## Crystals that contain scandium: band gap, effective hole mass and mean nearest-neighbour distance

This data set lists the band gap, effective hole mass and mean nearest-neighbour distance of 8 crystals that contain scandium, all calculated with PBEsol in Quantum ESPRESSO 7.5.

| crystal | structure | band gap (eV) | hole mass (mₑ) | mean nearest-neighbour distance (Å) |
|---|---|---|---|---|
| YScAl2N4 | Cmmm | 0.7 | 0.3 | 2.19 |
| YScAl2N4 | C2/m | 0.7 | 0.5 | 2.11 |
| LaScSe3 | P3m1 | 1.3 | 0.5 | 2.78 |
| LaScPbO4 | I4mm | 2.1 | 0.9 | 2.13 |
| ScAl2GaO6 | P-3m1 | 3.4 | 0.9 | 1.90 |
| KScHf2O6 | I-42m | 3.2 | 1.2 | 2.14 |
| Y2ScGaN4 | P-42m | 0.5 | 1.4 | 2.09 |
| ScB3N4 | P-43m | 2.8 | 1.6 | 1.69 |

Of all crystals in the table, ScB3N4 has the largest effective hole mass (1.6 mₑ) and YScAl2N4 (Cmmm) the smallest (0.3 mₑ). There is a tendency, with some exceptions, for the mean nearest-neighbour distance to be smaller in crystals where the effective hole mass is larger. KScHf2O6 and YScAl2N4 (C2/m) go against this tendency. The effective hole mass of KScHf2O6 (1.2 mₑ) is larger than that of YScAl2N4 (C2/m) (0.5 mₑ), yet its mean nearest-neighbour distance (2.14 Å) is larger than the mean nearest-neighbour distance of YScAl2N4 (C2/m) (2.11 Å). Averaged over the 3 crystals that contain aluminium, the effective hole mass is 0.6 mₑ. For the remaining crystals the mean is 1.1 mₑ.